## Crystals that contain nickel compared by density, mean nearest-neighbour distance and formation energy

Using PET-OMat-S in UPET 0.3.1, we computed the density, mean nearest-neighbour distance and formation energy of 9 crystals that contain nickel. The table summarizes what came out.

| crystal | density (g/cm³) | mean nearest-neighbour distance (Å) | formation energy (eV/atom) |
|---|---|---|---|
| InNi6CuAu4 (Pmm2) | 11.476 | 2.510 | 0.103 |
| Fe2CoNi (P4mm) | 8.317 | 2.461 | 0.006 |
| Fe3NiB4 (Pm) | 7.050 | 1.962 | -0.334 |
| Fe2Co5Ni2Si (P4/mmm) | 8.339 | 2.445 | -0.086 |
| Mn6Ni5Pt (P2/m) | 8.820 | 2.519 | -0.110 |
| TbNi2B2C (I4/mmm) | 7.864 | 1.860 | -0.536 |
| NiCuAgSn (Pm) | 9.324 | 2.683 | 0.034 |
| CdNi2Pb (P-6m2) | 10.022 | 2.654 | 0.040 |
| TiNi2Au (Heusler) | 11.080 | 2.603 | -0.315 |

Of the crystals listed, InNi6CuAu4 has the highest formation energy (0.103 eV/atom) and TbNi2B2C has the lowest formation energy (-0.536 eV/atom). Sorting by density and by formation energy gives broadly similar orders, since crystals with a higher density tend to have a higher formation energy. TiNi2Au and Fe2CoNi go against this tendency. The density of TiNi2Au (11.080 g/cm³) is higher than that of Fe2CoNi (8.317 g/cm³), yet its formation energy (-0.315 eV/atom) is lower than the formation energy of Fe2CoNi (0.006 eV/atom).